# Minimum direct gaps of crystals of three elements

Here we have 14 crystals of three elements, and the table gives their minimum direct gaps as we calculate them with LDA in GPAW. The structures we start from come out of an earlier relaxation with PBEsol, not with the method used here. The mean atomic mass in the table doesn't come from the calculations. We get it straight from the formula.

<table>
<tr><th>crystal</th><th>mean atomic mass (u)</th><th>minimum direct gap (eV)</th></tr>
<tr><td>SrZrO3 (Imma)</td><td>45.4</td><td>3.47</td></tr>
<tr><td>Al6WO12 (R-3)</td><td>28.3</td><td>3.16</td></tr>
<tr><td>HfSn2O6 (I4/mmm)</td><td>56.9</td><td>0.96</td></tr>
<tr><td>InAlSb2 (F-43m)</td><td>96.3</td><td>0.33</td></tr>
<tr><td>Sc2AlN3 (P-3m1)</td><td>26.5</td><td>1.73</td></tr>
<tr><td>BiSI (Pnma)</td><td>122.6</td><td>1.62</td></tr>
<tr><td>Ce2ZrO6 (P-3m1)</td><td>51.9</td><td>1.86</td></tr>
<tr><td>Mg2PCl (P-6m2)</td><td>28.8</td><td>0.99</td></tr>
<tr><td>Zn4Te3Se (P-4m2)</td><td>90.4</td><td>1.01</td></tr>
<tr><td>ZrSi2O6 (C222)</td><td>27.0</td><td>5.06</td></tr>
<tr><td>Si2N2O (Cmc2_1)</td><td>20.0</td><td>4.89</td></tr>
<tr><td>LuTaO4 (Cmmm)</td><td>70.0</td><td>2.61</td></tr>
<tr><td>Zn3Te2Se (I-4m2)</td><td>88.4</td><td>0.91</td></tr>
<tr><td>MgZnO2 (R-3m)</td><td>30.4</td><td>2.94</td></tr>
</table>

The table shows a clear tendency. Crystals whose mean atomic mass is higher mostly have a minimum direct gap that is smaller. Compare SrZrO3 with Sc2AlN3. With 45.4 u against 26.5 u, SrZrO3 has the higher mean atomic mass, yet its minimum direct gap of 3.47 eV comes out larger than the 1.73 eV we find for Sc2AlN3. The same thing happens with LuTaO4 and Mg2PCl. Going from Mg2PCl to LuTaO4, the mean atomic mass rises from 28.8 u to 70.0 u, and still the minimum direct gap of LuTaO4, at 2.61 eV, is larger than the 0.99 eV of Mg2PCl.